# Calculated distance to the site's neighbours and change in volume per atom for point defects in crystals that contain niobium

Using UPET with PET-OMat-S+D3(BJ), we computed the distance to the site's neighbours and change in volume per atom of 12 point defects in crystals that contain niobium. The table gives the values.

\begin{tabular}{lrrrr}
\hline
crystal & crystal structure & defect & mean distance to neighbours (Å) & change in volume (\%) \\
\hline
LaNbO4 & C2/c & Ca-doped, cell of 24 atoms & 2.48 & -2.06 \\
ScNbO4 & P2/c & V-doped, cell of 48 atoms & 1.94 & -1.08 \\
TaNbSb2 & Imm2 & 5.56\% Se & 2.68 & -0.95 \\
K2TaNbO6 & P4/mmm & W-doped, cell of 40 atoms & 1.96 & -0.47 \\
KNbF6 & P4\_2/mcm & Mo-doped, cell of 32 atoms & 1.91 & -0.36 \\
K2NbBiO6 & Fm-3m & W-doped, cell of 40 atoms & 1.98 & -0.24 \\
TaNbP2 & Imm2 & S-doped, cell of 36 atoms & 2.52 & -0.19 \\
Hf2Nb4C5 & C2 & Ta-doped, cell of 33 atoms & 2.21 & -0.10 \\
NaLiNb2O6 & R3 & 8.33\% F & 2.18 & 0.47 \\
NbBr4 & C2/m & 4.17\% Te & 2.72 & 0.75 \\
YNbSi2O8 & I-4 & Al-doped, cell of 24 atoms & 1.79 & 1.32 \\
NbSeSBr2 & C2/m & Sb-doped, cell of 30 atoms & 2.51 & 1.73 \\
\hline
\end{tabular}

The distance to the site's neighbours ranged from 1.79 Å for Al-doped YNbSi2O8 to 2.72 Å for NbBr4 with 4.17% Te. We found no clear connection between the distance to the site's neighbours and the change in volume per atom of these crystals. For the 3 crystals that contain potassium, the mean distance to the site's neighbours came to 1.95 Å, compared with 2.34 Å for the others.